Crystals of space group P31m that contain selenium: calculated shear modulus and lattice parameter c

For 10 crystals of space group P31m that contain selenium, the shear modulus and lattice parameter c were calculated with PBEsol using the unnamed plane-wave code, and the values are given below.

| crystal | shear modulus (GPa) | c (Å) |
|---|---|---|
| Cd6Se5S | 15 | 6.97 |
| Cd6Te3SeS2 | 14 | 7.18 |
| Zn5CdTe3Se3 | 23 | 6.86 |
| Cd6SeS5 | 17 | 6.76 |
| Cd5HgSeS5 | 17 | 6.77 |
| ZnCd5SeS5 | 19 | 6.70 |
| Mg3ZnCd2Se3S3 | 18 | 6.64 |
| Mg3Zn2CdSe6 | 18 | 6.76 |
| Cd6Te3Se2S | 14 | 7.23 |
| Zn6Te3Se2S | 26 | 6.74 |

A tendency is seen for the shear modulus to fall as the lattice parameter c rises: a larger lattice parameter c mostly goes with a lower shear modulus. Against the trend, a larger lattice parameter c is found for Zn5CdTe3Se3 than for Cd6SeS5 (6.86 Å and 6.76 Å), whereas the shear modulus of Zn5CdTe3Se3 is higher: 23 GPa, compared with 17 GPa. A deviation of the same kind is observed for Zn6Te3Se2S relative to Mg3ZnCd2Se3S3. The lattice parameter c of Zn6Te3Se2S is larger, at 6.74 Å against 6.64 Å, but a higher shear modulus is obtained for it (26 GPa against 18 GPa). A clear difference in shear modulus is found between Mg3Zn2CdSe6 (18 GPa) and Zn6Te3Se2S (26 GPa), despite a nearly identical lattice parameter c of 6.76 Å and 6.74 Å.